Density and mean nearest-neighbour distance for crystals that contain carbon

This table holds 10 crystals that contain carbon. Its columns give the density and mean nearest-neighbour distance. All values came from PET-OMat-S calculations in UPET.

<table>
<tr><th>crystal</th><th>density (g/cm³)</th><th>mean nearest-neighbour distance (Å)</th></tr>
<tr><td>Hf6CN5 (P-3m1)</td><td>13.51</td><td>2.27</td></tr>
<tr><td>ZrHf4C5 (R-3m)</td><td>11.37</td><td>2.33</td></tr>
<tr><td>Fe2NiC (Cc)</td><td>7.65</td><td>1.89</td></tr>
<tr><td>Cu3SeC (Amm2)</td><td>7.28</td><td>2.12</td></tr>
<tr><td>ScNi6Te2C2 (Pm)</td><td>6.79</td><td>2.04</td></tr>
<tr><td>GdB2C2 (P4/mbm)</td><td>6.39</td><td>1.77</td></tr>
<tr><td>GeSn2C (I2_12_12_1)</td><td>6.10</td><td>2.28</td></tr>
<tr><td>Ti2CN (Cm)</td><td>5.10</td><td>2.13</td></tr>
<tr><td>Si2Ge5C (P-42m)</td><td>4.56</td><td>2.23</td></tr>
<tr><td>Rb4PdPtC4 (C2/m)</td><td>4.22</td><td>2.18</td></tr>
</table>

Mean nearest-neighbour distance and density showed no clear relation in this table. Of all the crystals, Hf6CN5 reached the highest density: 13.51 g/cm³. Rb4PdPtC4 had the lowest density: 4.22 g/cm³.